Here are 13 crystals that contain iron. The formation energy, density and net spin moment per atom in each row come from PBE calculations run in the unnamed code.

<table>
<tr><th>crystal</th><th>structure</th><th>formation energy (eV/atom)</th><th>density (g/cm³)</th><th>net moment per atom (μB)</th></tr>
<tr><td>FeAu4</td><td>R-3m</td><td>0.09</td><td>16.48</td><td>0.600</td></tr>
<tr><td>FeCu2Se3</td><td>P-6m2</td><td>-0.03</td><td>5.62</td><td>0.534</td></tr>
<tr><td>Ga4FeAgSe8</td><td>C2</td><td>-0.44</td><td>5.05</td><td>0.294</td></tr>
<tr><td>Fe3CoNi2</td><td>Pmmm</td><td>-0.02</td><td>8.40</td><td>1.766</td></tr>
<tr><td>FeCoNiPt</td><td>P4/mmm</td><td>-0.11</td><td>12.28</td><td>1.351</td></tr>
<tr><td>ZnFeNiO4</td><td>Imma</td><td>-1.16</td><td>5.73</td><td>0.000</td></tr>
<tr><td>Fe2PtB3</td><td>Cmcm</td><td>-0.16</td><td>10.52</td><td>0.218</td></tr>
<tr><td>Cr6FeNi</td><td>Pm-3</td><td>0.06</td><td>7.78</td><td>0.261</td></tr>
<tr><td>Fe3Co4Ni2Sn3</td><td>P-3m1</td><td>-0.01</td><td>8.99</td><td>1.192</td></tr>
<tr><td>V3Ga2Fe3N2</td><td>P-4m2</td><td>-0.42</td><td>7.08</td><td>0.341</td></tr>
<tr><td>Li2MnFeAs2O8</td><td>Pmc2_1</td><td>-1.47</td><td>4.07</td><td>0.643</td></tr>
<tr><td>FeO</td><td>rock salt</td><td>-0.83</td><td>5.97</td><td>2.000</td></tr>
<tr><td>Mn6FePd</td><td>Pm-3</td><td>0.16</td><td>8.87</td><td>0.612</td></tr>
</table>

The density ranges from 4.07 g/cm³ for Li2MnFeAs2O8 up to 16.48 g/cm³ for FeAu4. Crystals with a higher density mostly have a higher formation energy too. Compare FeCoNiPt and Cr6FeNi. The density of FeCoNiPt is higher, 12.28 g/cm³ against 7.78 g/cm³, but its formation energy is lower: -0.11 eV/atom against 0.06 eV/atom. The same thing happens with Fe2PtB3 and Fe3CoNi2. The density of Fe2PtB3 is higher (10.52 g/cm³ against 8.40 g/cm³), but its formation energy, -0.16 eV/atom, is lower than that of Fe3CoNi2, which is -0.02 eV/atom. Same density within a small margin, 5.62 g/cm³ for FeCu2Se3 and 5.73 g/cm³ for ZnFeNiO4, but a clear gap in formation energy: -0.03 eV/atom and -1.16 eV/atom.